Crystals of four elements: calculated effective hole masses

I ran LAK calculations in VASP 6.6.1 for 13 crystals of four elements, and the table below gives the effective hole masses that came out of them. Before these calculations, the structures were relaxed with PBE. I included the mean atomic mass, though it comes from the formula alone and not from the calculations.

| crystal | structure | mean atomic mass (u) | hole mass (mₑ) |
|---|---|---|---|
| LiAlSn2O6 | Pmm2 | 36.73 | 2.321 |
| ZrTi2GeO8 | Imm2 | 32.30 | 1.989 |
| VBi2SbO8 | I-4 | 59.89 | 1.330 |
| HfSi2GeO8 | I-4m2 | 36.27 | 2.072 |
| AlGaBN3 | P3m1 | 24.92 | 0.692 |
| Al2In2AsP3 | R3m | 56.43 | 0.290 |
| SiGeSn2O8 | P3 | 38.84 | 3.443 |
| LaTaSi2O8 | I-4 | 42.00 | 1.270 |
| La3Ge2N3O4 | I-4m2 | 55.67 | 1.139 |
| LuScTa2O8 | I-4 | 59.15 | 1.957 |
| LaAl2BiO6 | R32 | 49.78 | 1.931 |
| AlGaSnO5 | P2/m | 36.93 | 3.863 |
| AlInB2N4 | R3m | 27.43 | 0.850 |

I looked for a link between the effective hole mass and the mean atomic mass, but within this table there is none that stands out. The mean effective hole mass is 3.209 mₑ for the 3 crystals that contain tin and 1.352 mₑ for all the others.